Here are the minimum direct gap and ionisation energy I calculated for 8 films that contain gallium, using RPBE+D3 as implemented in GPAW. For the structures, I took the ones previously relaxed with PBE.

| crystal | crystal structure | film | minimum direct gap (eV) | ionisation energy (eV) |
|---|---|---|---|---|
| Al2GaAsP2(010) | Imm2 | 3.9 Å | 2.2 | 5.391 |
| Al2GaAs2P(010) | Imm2 | 12.0 Å | 1.7 | 5.213 |
| Ga5Sb2As2P(100) | Imm2 | 8.3 Å | 1.1 | 4.785 |
| AlGa3O6(100) | – | 12 Å, Al at the surface | 2.5 | 6.610 |
| GaInAsN(11-20) | P3m1 | 7.4 Å | 0.6 | 4.480 |
| Ga2O3(100) | – | 12 Å, Ga at the surface | 2.1 | 6.866 |
| Ga3InO6(100) | – | 12 Å, In at the surface | 2.1 | 6.576 |
| AlGaInP3(11-20) | P3m1 | 4.0 Å | 2.1 | 5.669 |

The ionisation energy and the minimum direct gap broadly go together here, so that a higher ionisation energy usually comes with a larger minimum direct gap. Ga2O3(100) and Al2GaAsP2(010) go against the trend. With an ionisation energy of 6.866 eV, Ga2O3(100) lies above Al2GaAsP2(010) at 5.391 eV, while its minimum direct gap is smaller, at 2.1 eV against 2.2 eV.